Point defects in crystals that contain oxygen: distance to the site's neighbours and density of states near the Fermi level

The values in the following table are the distance to the site's neighbours and density of states near the Fermi level of 11 point defects in crystals that contain oxygen. I obtained them from LDA calculations carried out in GPAW.

\begin{tabular}{lrrrr}
\hline
crystal & crystal structure & defect & mean distance to neighbours (Å) & DOS within 0.4 eV of the Fermi level (states/eV per atom) \\
\hline
PtIrO4 & P-3m1 & 25\% Cl, −1.6\% biaxial strain in the (0001) plane & 2.43 & 0.81 \\
RuO2 & rutile & 25\% N & 1.89 & 0.78 \\
Ba2LiOsO6 & Fm-3m & 16.7\% S & 2.26 & 0.52 \\
NbO & Pm-3m & 16.7\% W & 2.04 & 0.47 \\
HfMoCO & P3m1 & 25\% Nb & 2.26 & 0.40 \\
BaMoO3 & cubic perovskite & 16.7\% N & 1.91 & 0.32 \\
SnO & P4/nmm & 25\% Sb, +0.5\% biaxial strain in the (001) plane & 2.16 & 0.22 \\
CuSnO2 & – & 11.1\% Sb, sheet & 2.07 & 0.21 \\
ReO3 & ReO3 type & 25\% Ta & 1.93 & 0.18 \\
Nb2CO & P-62m & 16.7\% Hf & 2.20 & 0.13 \\
ZrTaPb2O6 & P4/mmm & 16.7\% N & 2.05 & 0.00 \\
\hline
\end{tabular}

The largest distance to the site's neighbours in the table belongs to PtIrO4 with 25% Cl (2.43 Å), the smallest to RuO2 with 25% N (1.89 Å). Between distance to the site's neighbours and density of states near the Fermi level there is no evident link in these data. With distances to the site's neighbours of 1.89 Å and 1.91 Å, RuO2 with 25% N and BaMoO3 with 16.7% N are almost alike in this respect. Their densities of states near the Fermi level, 0.78 states/eV per atom and 0.32 states/eV per atom, are not.